Below are the band gap and formation energy of 13 crystals of four elements, each obtained from an HSE06 calculation in VASP.

| crystal | band gap (eV) | formation energy (eV/atom) |
|---|---|---|
| ScHfTaO6 (P4_2nm) | 5.1 | -3.48 |
| Ba3HfTi2O9 (P-3m1) | 3.7 | -3.37 |
| Ba2ZrGeO6 (P4/mmm) | 3.5 | -2.84 |
| Ga2TeSeS (Cc) | 2.8 | -0.65 |
| AlCuSeS (I2_12_12_1) | 2.7 | -0.89 |
| Li2AgPSe4 (I-42m) | 2.4 | -0.66 |
| Ca2LaRuO6 (C2/m) | 2.2 | -2.48 |
| Al3GaIn6P10 (C2) | 2.1 | -0.45 |
| SiSnPb2O8 (Immm) | 1.7 | -1.40 |
| Cu2HgSiS4 (I-42m) | 1.7 | -0.51 |
| ZnAg2SiTe4 (I-4) | 1.6 | -0.29 |
| InB4Sb4P (I-4) | 1.3 | 0.29 |
| MgGe2SeS2 (I4/mmm) | 0.9 | -0.55 |

MgGe2SeS2 sits at the bottom in band gap with 0.9 eV. ScHfTaO6 sits at the top with 5.1 eV. Where the band gap is larger, the formation energy is usually lower. Ga2TeSeS runs against this: its band gap is larger than that of Ca2LaRuO6 (2.8 eV against 2.2 eV), yet its formation energy is higher (-0.65 eV/atom against -2.48 eV/atom). Li2AgPSe4 compared with SiSnPb2O8 is an exception too. Although the band gap of Li2AgPSe4 is larger (2.4 eV against 1.7 eV), its formation energy is higher: -0.66 eV/atom against -1.40 eV/atom. Mean band gap: 3.2 eV for the 5 crystals that contain oxygen, 1.9 eV for the rest.

Caveat: makeability is not tested here, and some of these crystals exist only on paper.